Xenon interstitials and their calculated defect formation energy and gap between filled and empty levels

Using GPAW with PBEsol, we computed the defect formation energy and gap between filled and empty levels of 7 xenon interstitials, and the table reports the results.

```
crystal     crystal structure                                                                    defect  defect formation energy (eV)  gap between filled and empty levels (eV)
Na4Br3Cl               P4/mmm  Xe interstitial, +1% biaxial strain in the (001) plane, cell of 33 atoms                           2.5                                     3.632
Zn2BeCd3S6               P3m1                                         Xe interstitial, cell of 37 atoms                           4.4                                     0.977
ScAl2GaSe6                 R3                                         Xe interstitial, cell of 41 atoms                           4.7                                     0.307
Si7Ge                    P3m1                                         Xe interstitial, cell of 33 atoms                           6.7                                     0.000
NaCuSe                 P4/nmm                                         Xe interstitial, cell of 25 atoms                           5.0                                     0.000
Si5Ge3                     Pm                                         Xe interstitial, cell of 33 atoms                           6.1                                     0.000
CdO                  wurtzite                                         Xe interstitial, cell of 37 atoms                           3.7                                     0.000
```

The defect formation energy ranges from 2.5 eV for the Xe interstitial in Na4Br3Cl to 6.7 eV for the Xe interstitial in Si7Ge. As a rule, though not without exceptions, the crystals with the larger gaps between filled and empty levels show the lower defect formation energies. An example that departs from the trend is the Xe interstitial in ScAl2GaSe6. Its gap between filled and empty levels of 0.307 eV lies above the 0.000 eV of the Xe interstitial in CdO, yet its defect formation energy is higher: 4.7 eV against 3.7 eV.